## Crystals of space group P-62m that contain nickel: lattice parameter a, density and density of states near the Fermi level

The table lists the lattice parameter a, density and density of states near the Fermi level of 11 crystals of space group P-62m that contain nickel, all calculated with PBE in VASP 6.6.1. Volumes from PBE tend to be slightly larger than measured volumes. The densities therefore come out slightly too low.

| crystal | a (Å) | density (g/cm³) | DOS within 0.2 eV of the Fermi level (states/eV per atom) |
|---|---|---|---|
| Zr6NiTe2 | 7.7323 | 7.4 | 0.623 |
| YAlNi | 6.9613 | 5.3 | 0.768 |
| ZrNiSn | 6.9235 | 8.2 | 0.572 |
| HfAlNi | 6.8832 | 9.3 | 0.432 |
| Lu3Ga5Ni | 6.7887 | 9.3 | 0.274 |
| Ni6Si2Ge | 6.5153 | 7.8 | 0.420 |
| NiPdGe | 6.3358 | 9.5 | 0.317 |
| Ni6Si2B | 6.1316 | 7.5 | 0.449 |
| VNiSi | 5.9687 | 6.2 | 0.917 |
| Ni2P | 5.8845 | 7.3 | 0.640 |
| NiReP | 5.7955 | 12.6 | 0.541 |

The density ranges from 5.3 g/cm³ for YAlNi to 12.6 g/cm³ for NiReP. Crystals with a higher density mostly have a lower density of states near the Fermi level. The tendency fails for NiReP against Ni6Si2Ge: the density of NiReP is higher (12.6 g/cm³ versus 7.8 g/cm³), and still its density of states near the Fermi level is higher (0.541 states/eV per atom versus 0.420 states/eV per atom).